**The maximum atomic spin moment and maximum gap near the Fermi level of point defects in crystals that contain manganese from calculations**

In this section we compare 9 point defects in crystals that contain manganese. With PBEsol in VASP, we calculate their maximum atomic spin moment and maximum gap near the Fermi level, which the table lists.

| crystal | crystal structure | defect | max. spin moment of an atom (μB) | max. gap near the Fermi level (eV) |
|---|---|---|---|---|
| MgMn2O4 | Fddd | Sn-doped, cell of 28 atoms | 4.23 | 0.260 |
| KMnO2 | Pnma | O vacancy (5-fold site), cell of 31 atoms | 3.35 | 0.337 |
| MnZnSe2 | R3m | Se vacancy (next to 3 Mn and 1 Zn), cell of 27 atoms | 4.32 | 0.360 |
| TiMnO3 | R-3 | Sb-doped, cell of 40 atoms | 4.25 | 0.457 |
| Ca3MnO4 | C2/m | 16.7% Sc, +0.5% biaxial strain in the (010) plane | 4.24 | 0.511 |
| MnZnO3 | R32 | Pr-doped, cell of 40 atoms | 2.57 | 0.535 |
| ZrMn2SnO6 | R3 | Sb-doped, cell of 40 atoms | 4.33 | 0.615 |
| MnCr2O4 | spinel | O vacancy (site 1 of 2), cell of 27 atoms | 4.33 | 0.656 |
| CsKMnH6 | F-43m | Cs vacancy, cell of 35 atoms | 3.05 | 2.226 |

The maximum gap near the Fermi level does not follow the maximum atomic spin moment in any clear way here.